Calculated work function, surface energy and mean nearest-neighbour distance of films with (001) faces

We report calculated work function, surface energy and mean nearest-neighbour distance for 17 films with (001) faces. Calculations used r2SCAN in VASP.

```
crystal,crystal structure,film,work function (eV),surface energy (J/m²),mean nearest-neighbour distance (Å)
CoSi(001),P2_13,11.0 Å,4.56,2.11,2.29
Sn(001),I4_1/amd,8.7 Å,4.07,0.61,2.98
ZrSi(001),Pnma,5.3 Å,3.96,2.37,2.56
TiSi(001),Pnma,9.9 Å,4.12,2.57,2.46
Zr(001),fcc,8.9 Å,3.96,1.51,3.09
PtO2(001),Pnnm,6.3 Å,5.76,2.56,1.95
RuAs(001),Pnma,9.5 Å,5.02,1.53,2.45
LaGa2(001),Imma,4.2 Å,2.88,1.16,2.77
CaAg(001),Cmcm,9.1 Å,3.12,0.73,2.96
YSb(001),rock salt,15.3 Å,4.07,0.60,3.07
ThB12(001),Fm-3m,7.6 Å,4.96,3.65,1.76
TiAl2(001),I4_1/amd,12.1 Å,4.35,1.73,2.72
CuAg(001),C2/m,8.6 Å,4.41,1.18,2.57
MnAl12(001),Im-3,3.7 Å,4.06,1.15,2.65
MgAl2Cu(001),Cmcm,7.0 Å,4.05,1.56,2.47
Cd4HgO5(001),I4/m,4.7 Å,5.11,0.73,2.35
SrSi2(001),P4_132,6.6 Å,3.39,0.92,2.62
```

The surface energy ranges from 0.60 J/m² for YSb(001) to 3.65 J/m² for ThB12(001). Crystals with a larger mean nearest-neighbour distance tend to have a lower surface energy. Compared with Cd4HgO5(001), TiAl2(001) has a larger mean nearest-neighbour distance (2.72 Å against 2.35 Å), while its surface energy is higher (1.73 J/m² against 0.73 J/m²). Another exception concerns Zr(001) and SrSi2(001). Although Zr(001) has the larger mean nearest-neighbour distance of the two (3.09 Å against 2.62 Å), the surface energy of Zr(001) is higher (1.51 J/m² against 0.92 J/m²).